Listed below are 7 crystals of three elements with their minimum direct gaps, calculated in the unnamed code at the r2SCAN level. The geometries had been relaxed with PBE before the present calculations. The mean atomic mass requires no calculation. It is fixed by the formula.

| crystal | structure | minimum direct gap (eV) | mean atomic mass (u) |
|---|---|---|---|
| HfSn3O8 | C2/m | 2.32 | 55.2 |
| Mg4Sb2O9 | P-3c1 | 3.41 | 32.3 |
| HfTiO4 | Cm | 3.57 | 48.4 |
| HfTi3O8 | Immm | 2.49 | 37.5 |
| ZrWO5 | Pmm2 | 2.17 | 50.7 |
| HfSiC2 | P3m1 | 1.52 | 57.6 |
| InAlSb2 | R3m | 0.52 | 96.3 |

Across the table, the mean atomic mass mostly decreases as the minimum direct gap increases. HfSn3O8 and ZrWO5 depart from this tendency. The minimum direct gap of HfSn3O8 is larger (2.32 eV against 2.17 eV), but its mean atomic mass is higher (55.2 u against 50.7 u). Of all entries, HfTiO4 has the largest minimum direct gap (3.57 eV) and InAlSb2 the smallest minimum direct gap (0.52 eV).